The formation energy, volume per atom and density of selected crystals of space group Cmm2, as calculated

The data set covers 10 crystals of space group Cmm2. For each of them the formation energy, volume per atom and density were calculated in SIESTA with PBEsol, and the results are listed in the table.

| crystal | formation energy (eV/atom) | volume per atom (Å³) | density (g/cm³) |
|---|---|---|---|
| Li2Zn5Pt5 | −0.31 | 16.348 | 11.1 |
| TiVW2O8 | −2.46 | 10.564 | 7.8 |
| TiVW2Se8 | −0.42 | 21.569 | 7.0 |
| TaCu3Te2Se2 | −0.24 | 23.774 | 6.9 |
| HfTiNb2O8 | −3.10 | 11.606 | 6.4 |
| Ta2MoO8 | −2.59 | 13.798 | 6.4 |
| AlGa3Sb2N2 | −0.12 | 18.735 | 5.6 |
| WMoO6 | −2.20 | 13.906 | 5.6 |
| TiVW2S8 | −0.83 | 18.164 | 5.5 |
| AlGa3P2N2 | −0.45 | 15.481 | 4.4 |

A larger volume per atom mostly goes together with a higher formation energy in this set, with some exceptions. An example that runs the other way is TiVW2Se8, whose volume per atom of 21.569 Å³ is larger than the 16.348 Å³ of Li2Zn5Pt5, while its formation energy, −0.42 eV/atom, is lower than the −0.31 eV/atom found for Li2Zn5Pt5. The mean volume per atom is 12.469 Å³ among the 4 crystals that contain oxygen and 19.012 Å³ among the rest. Calculations of this kind do not show whether all of these crystals can actually be made, and some of them exist only on paper.